For 12 hydrogen interstitials in crystals that contain oxygen, the maximum atomic spin moment and maximum shift of a host atom were calculated with r2SCAN, using the unnamed plane-wave code, and are given in the following table.

```
crystal    crystal structure                            defect  max. spin moment of an atom (μB)  max. shift of a host atom (Å)
K6Si2O7               P2_1/c  H interstitial, cell of 31 atoms                             0.075                           0.22
ScAlO3                   R3c  H interstitial, cell of 71 atoms                             0.087                           0.17
LaYGeO5                   Pc  H interstitial, cell of 33 atoms                             0.128                           0.85
ThTi2O6                 C2/c  H interstitial, cell of 37 atoms                             0.287                           0.29
LuScSi2O7                 C2  H interstitial, cell of 34 atoms                             0.287                           0.61
Y2O3                    R-3c  H interstitial, cell of 31 atoms                             0.409                           0.10
Si2N2O                Cmc2_1  H interstitial, cell of 41 atoms                             0.725                           0.07
TiNbRu2O8               Cmmm  H interstitial, cell of 25 atoms                             0.809                           0.30
MgNiO3                   R-3  H interstitial, cell of 41 atoms                             0.850                           0.36
Ba2FeBiO6              Fm-3m  H interstitial, cell of 31 atoms                             3.231                           0.38
Mn2O3                   Ia-3  H interstitial, cell of 41 atoms                             3.564                           0.11
Ba2MnMoO6              Fm-3m  H interstitial, cell of 31 atoms                             4.068                           0.38
```

A relation between the maximum shift of a host atom and the maximum atomic spin moment is not apparent from these data. With respect to the maximum shift of a host atom, the extremes are the H interstitial in LaYGeO5 at 0.85 Å and the H interstitial in Si2N2O at 0.07 Å.